Table of crystals of space group Pmma that contain molybdenum with computed lattice parameter a and lattice parameter b

Here we have 9 crystals of space group Pmma that contain molybdenum. Their lattice parameter a and lattice parameter b were computed with MACE-MPA-0, using MACE.

| crystal | a (Å) | b (Å) |
|---|---|---|
| CoMo | 4.26 | 2.66 |
| NiMo | 4.32 | 2.61 |
| RuMo | 4.39 | 2.83 |
| IrMo | 4.44 | 2.75 |
| PtMo | 4.52 | 2.72 |
| AgMo | 4.68 | 2.68 |
| AlMoN2 | 5.07 | 2.84 |
| VMoN2 | 5.54 | 2.81 |
| NbMoN2 | 5.76 | 2.90 |

The lattice parameter a runs from 4.26 Å for CoMo up to 5.76 Å for NbMoN2. The lattice parameter b and the lattice parameter a tend to go up together: where the lattice parameter b is larger, the lattice parameter a is mostly larger as well. The tendency does not hold for RuMo compared with AgMo. Although the lattice parameter b of RuMo is larger, at 2.83 Å against 2.68 Å, its lattice parameter a of 4.39 Å is smaller than the 4.68 Å of AgMo.